Results for crystals that contain titanium, volume per atom, Fermi velocity and density

This log entry collects the volume per atom, Fermi velocity and density of 12 crystals that contain titanium, calculated at the PW91 level in SIESTA. For reference, the mean atomic mass is read off the formula rather than calculated.

| crystal | structure | volume per atom (Å³) | mean atomic mass (u) | mean Fermi velocity (×10⁵ m/s) | density (g/cm³) |
|---|---|---|---|---|---|
| TiSi2 | fluorite | 17.9 | 34.7 | 3.1 | 3.21 |
| TiAl | P4/mmm | 16.3 | 37.4 | 3.7 | 3.80 |
| TiH2 | fluorite | 7.2 | 16.6 | 1.9 | 3.84 |
| TiH | P4_2/mmc | 10.0 | 24.4 | 2.5 | 4.05 |
| TiB | rock salt | 11.6 | 29.3 | 5.7 | 4.19 |
| Ti2CN | P4/mmm | 9.9 | 30.4 | 5.9 | 5.10 |
| TiVCN | R3m | 9.4 | 31.2 | 4.2 | 5.50 |
| TiGa | P4/mmm | 15.8 | 58.8 | 4.2 | 6.17 |
| TiPd | CsCl type | 16.0 | 77.1 | 3.5 | 8.02 |
| TiTaAlCo | Pmmm | 14.9 | 78.7 | 3.4 | 8.79 |
| TiPd3 | Cu3Au type | 15.1 | 91.8 | 2.4 | 10.10 |
| TiAu | CsCl type | 17.5 | 122.4 | 2.8 | 11.63 |

Crystals with a higher mean atomic mass tend to have a larger volume per atom as well, though not in every case. An exception is TiPd3 against TiSi2. Its mean atomic mass is higher (91.8 u against 34.7 u), yet its volume per atom is smaller (15.1 Å³ against 17.9 Å³).